This data set lists the ionisation energy and mean nearest-neighbour distance of 8 films that contain lead, all calculated with r2SCAN in VASP.

```
crystal,crystal structure,film,ionisation energy (eV),mean nearest-neighbour distance (Å)
MgPbSe2(11-20),R-3m,4.1 Å,5.5,2.62
Pb6Te5Se(10-10),P-3m1,11.7 Å,4.8,3.05
CdPbSeS(11-20),R3m,6.1 Å,5.2,2.58
MgPbS2(010),Pmmn,8.5 Å,4.7,2.65
PbSO3(010),P2_1/m,5.4 Å,6.4,1.70
Li2GePbS4(100),I-42m,6.5 Å,6.6,2.36
Sn2Pb3Se4S(11-20),R3m,4.2 Å,4.8,2.75
Pb4TeSe2S(001),C2/m,21.3 Å,5.2,2.91
```

The mean nearest-neighbour distance ranges from 1.70 Å for PbSO3(010) to 3.05 Å for Pb6Te5Se(10-10). Crystals with a larger mean nearest-neighbour distance mostly have a lower ionisation energy, though not in every case. Pb4TeSe2S(001) and MgPbS2(010) go against this tendency. The mean nearest-neighbour distance of Pb4TeSe2S(001) (2.91 Å) is larger than that of MgPbS2(010) (2.65 Å), yet its ionisation energy (5.2 eV) is higher than the ionisation energy of MgPbS2(010) (4.7 eV).